The following table gathers calculated values of the density, mean nearest-neighbour distance and band gap for 8 crystals of space group C2/m that contain oxygen. All of them come from LDA calculations carried out in CP2K. As a rule, LDA slightly underestimates volumes, which makes the calculated densities slightly too high.

| crystal | density (g/cm³) | mean nearest-neighbour distance (Å) | band gap (eV) |
|---|---|---|---|
| LaCO | 5.62 | 2.00 | 2.791 |
| La2YCu3O6 | 5.47 | 1.93 | 2.488 |
| ScAlCu2O4 | 4.98 | 1.86 | 2.030 |
| CaMg2Hg3O6 | 7.73 | 2.02 | 2.013 |
| ScGaCu2O4 | 5.51 | 1.87 | 1.408 |
| ScInCu2O4 | 5.66 | 1.89 | 1.095 |
| Bi4BrNO4 | 9.35 | 2.32 | 0.358 |
| Bi4AsIO4 | 9.45 | 2.44 | 0.000 |

The band gap and the density broadly run against each other: where the band gap is larger, the density is usually lower. One exception is LaCO: its band gap of 2.791 eV is larger than that of ScAlCu2O4 (2.030 eV), but its density, 5.62 g/cm³, is higher than the 4.98 g/cm³ of ScAlCu2O4. In the series ScAlCu2O4 2.030 eV, ScGaCu2O4 1.408 eV, ScInCu2O4 1.095 eV, only one element changes, moving down a group of the periodic table, and the band gap falls at every step. In this set, no crystal exceeds LaCO in band gap (2.791 eV), and none falls below Bi4AsIO4 (0.000 eV). It is instructive to look at ScAlCu2O4 and CaMg2Hg3O6. Their band gap hardly differs (2.030 eV, 2.013 eV), but the density of ScAlCu2O4 is 4.98 g/cm³ and that of CaMg2Hg3O6 is 7.73 g/cm³.